## Calculated transverse speed of sound, bulk modulus and estimated Vickers hardness of crystals of space group Imm2 that contain phosphorus

The following table summarises the transverse speed of sound, bulk modulus and estimated Vickers hardness of 12 crystals of space group Imm2 that contain phosphorus, each calculated with PET-OMAD-S as implemented in UPET.

<table>
<tr><th>crystal</th><th>transverse speed of sound (km/s)</th><th>bulk modulus (GPa)</th><th>estimated Vickers hardness (GPa)</th></tr>
<tr><td>In2B3P5</td><td>3.843</td><td>110.00</td><td>9.7</td></tr>
<tr><td>Al3AsP2</td><td>3.755</td><td>77.61</td><td>6.0</td></tr>
<tr><td>Al2BAs2P</td><td>3.717</td><td>87.78</td><td>7.6</td></tr>
<tr><td>Al2Ga2InP5</td><td>3.294</td><td>76.86</td><td>5.9</td></tr>
<tr><td>Ga2BAs2P</td><td>3.286</td><td>86.47</td><td>8.2</td></tr>
<tr><td>Al2InAsP2</td><td>3.072</td><td>71.92</td><td>5.3</td></tr>
<tr><td>Al3SbAsP</td><td>3.028</td><td>65.36</td><td>4.9</td></tr>
<tr><td>Ga3SbAsP</td><td>2.617</td><td>63.01</td><td>5.3</td></tr>
<tr><td>Ga2InAs2P</td><td>2.517</td><td>63.18</td><td>4.9</td></tr>
<tr><td>Ga2In3As4P</td><td>2.333</td><td>59.16</td><td>4.4</td></tr>
<tr><td>Al2In3Sb3P2</td><td>2.167</td><td>54.05</td><td>3.4</td></tr>
<tr><td>In3SbAsP</td><td>2.045</td><td>52.10</td><td>3.4</td></tr>
</table>

Among the crystals in the table, In2B3P5 has the highest transverse speed of sound (3.843 km/s) and In3SbAsP has the lowest transverse speed of sound (2.045 km/s). In most cases, a higher bulk modulus goes together with a higher transverse speed of sound. A comparison of Al2BAs2P with Al3AsP2 runs against this tendency: Al2BAs2P has a higher bulk modulus (87.78 GPa against 77.61 GPa), and yet its transverse speed of sound, 3.717 km/s, is lower than the 3.755 km/s of Al3AsP2. Averaged over the 3 crystals that contain boron, the transverse speed of sound is 3.615 km/s. For the others, the mean is 2.759 km/s.